Formation energy and volume per atom of crystals that contain germanium

The table lists the formation energy and volume per atom of 14 crystals that contain germanium, calculated with MACE-MPA-0 in MACE 0.3.16.

```
crystal       structure  formation energy (eV/atom)  volume per atom (Å³)
GeBi2Te2S2           Cm                      -0.159                  31.2
Ge4Te3Se            R3m                      -0.136                  27.3
GeSn3O8              P3                      -1.525                  23.2
LaGe3        Cu3Au type                      -0.453                  22.0
Si2Ge2PbC          Imm2                       0.405                  21.7
SiGeO4            F-43m                      -2.326                  19.2
K2Ge2Pb2O7          P-3                      -1.758                  18.9
GeO2             C222_1                      -1.773                  17.3
PdPtSiGe             Cm                      -0.550                  15.8
HfTiGe2O6         Fm-3m                      -2.196                  12.8
AlGaGeO5             Pc                      -2.309                  12.3
Mn3Ge             Fm-3m                      -0.088                  12.0
Zr2Hf2GeO10        R-3m                      -3.077                  10.8
GeSiC2           P4/mmm                       0.898                   9.8
```

The volume per atom ranges from 9.8 Å³ for GeSiC2 to 31.2 Å³ for GeBi2Te2S2. In this set of crystals, formation energy and volume per atom appear to be unrelated.